Crystals of space group Cm compared by formation energy, band gap and minimum optical phonon frequency

For this comparison I took 7 crystals of space group Cm and calculated their formation energy, band gap and minimum optical phonon frequency with PBEsol, using the unnamed plane-wave code.

```
crystal,formation energy (eV/atom),band gap (eV),min. optical phonon at Γ (cm⁻¹)
Ga2In2SbP3,-0.19,0.00,33
TaNbSb2,-0.11,0.00,77
Y2ScInN4,-1.35,0.90,107
TaNbBi2,0.38,0.00,57
Y2ScAlN4,-1.59,0.49,138
Ga2In2Sb3As,-0.12,0.00,36
Y2ScGaN4,-1.37,0.69,66
```

The highest minimum optical phonon frequency in the table belongs to Y2ScAlN4, at 138 cm⁻¹, and the lowest to Ga2In2SbP3, at 33 cm⁻¹. The band gap and the minimum optical phonon frequency largely move in step: the larger the one, the higher the other, as a rule. The tendency does not hold for Y2ScInN4 compared with Y2ScAlN4. Although the band gap of Y2ScInN4 is larger (0.90 eV against 0.49 eV), its minimum optical phonon frequency, 107 cm⁻¹, is lower than the 138 cm⁻¹ of Y2ScAlN4. Consider Y2ScAlN4 138 cm⁻¹, Y2ScGaN4 66 cm⁻¹, Y2ScInN4 107 cm⁻¹. Each step swaps one element for the next one down its group, yet the minimum optical phonon frequency does not move the same way at every step. As is usual for PBEsol, the calculated band gaps are expected to be smaller than measured ones.